This table holds calculated maximum gap near the Fermi level and distance to the site's neighbours for 10 point defects in crystals that contain magnesium, obtained with PBEsol in VASP.

```
crystal     crystal structure                                             defect  max. gap near the Fermi level (eV)  mean distance to neighbours (Å)
Mg5Zn2O7                 R-3m                                             20% Al                                1.94                           2.0029
Mg4TeSe3                   Cm  8.33% Sb, −1.5% biaxial strain in the (001) plane                                1.16                           2.7524
Mg3TeC                  Pm-3m                         Bi-doped, cell of 40 atoms                                0.60                           3.1302
MgPbO3                    R3c                                             25% Ag                                0.76                           2.2535
Mg3ZnSe4                 Cmmm                         In-doped, cell of 32 atoms                                0.42                           2.7633
Mg3ZnTe2S2               Cmm2                         Br-doped, cell of 32 atoms                                1.44                           2.8732
Mg8SeS7                  P3m1                                            4.76% P                                2.50                           2.5358
NaLaMg4Bi4               P2/m                                           12.5% Te                                0.45                           3.1403
MgTiO3                    R3c                         Sb-doped, cell of 40 atoms                                2.78                           2.0213
MgTa2O6              P4_2/mnm                                             25% Zr                                3.29                           2.0863
```

- A larger distance to the site's neighbours tended to go with a smaller maximum gap near the Fermi level.
- This did not hold for Bi-doped Mg3TeC and In-doped Mg3ZnSe4. Bi-doped Mg3TeC had a larger distance to the site's neighbours (3.1302 Å, against 2.7633 Å for In-doped Mg3ZnSe4), and yet its maximum gap near the Fermi level was larger: 0.60 eV against 0.42 eV.
- A further exception appeared when Br-doped Mg3ZnTe2S2 was compared with MgPbO3 with 25% Ag. Despite the larger distance to the site's neighbours of Br-doped Mg3ZnTe2S2 (2.8732 Å, against 2.2535 Å for MgPbO3 with 25% Ag), the maximum gap near the Fermi level of Br-doped Mg3ZnTe2S2 came out larger: 1.44 eV for Br-doped Mg3ZnTe2S2 and 0.76 eV for MgPbO3 with 25% Ag.
- At the top of the range in maximum gap near the Fermi level stood MgTa2O6 with 25% Zr with 3.29 eV, and at the bottom In-doped Mg3ZnSe4 with 0.42 eV.